Crystals of space group P4/mmm that contain aluminium, with calculated band gaps

The data cover 12 crystals of space group P4/mmm that contain aluminium. Their band gaps were computed in VASP 6.6.1 at the optB88-vdW level. These calculations start from structures relaxed with PBEsol. The mean atomic mass was taken from the formula, not from the calculations.

| crystal | mean atomic mass (u) | band gap (eV) |
|---|---|---|
| Ca3AlN3 | 27.03 | 0.00 |
| YScAl2O6 | 28.38 | 1.82 |
| SrTiAl2O6 | 28.54 | 0.40 |
| YTiAl2O6 | 28.67 | 0.00 |
| GaAlN2 | 31.18 | 1.05 |
| SrAl2SnO6 | 35.63 | 0.00 |
| LaYAl2O6 | 37.78 | 3.26 |
| LuYAl2O6 | 41.38 | 3.02 |
| SrHfAl2O6 | 41.61 | 2.19 |
| MnAl2Co | 41.96 | 0.00 |
| BaHfAl2O6 | 46.58 | 2.13 |
| La6MgAl | 110.59 | 0.00 |

SrHfAl2O6 and MnAl2Co agree closely in mean atomic mass, with 41.61 u and 41.96 u. They differ clearly in band gap, with 2.19 eV and 0.00 eV. These data show no clear dependence of the band gap on the mean atomic mass. The mean band gap is 1.60 eV for the 8 crystals that contain oxygen. It is 0.26 eV for the remaining crystals.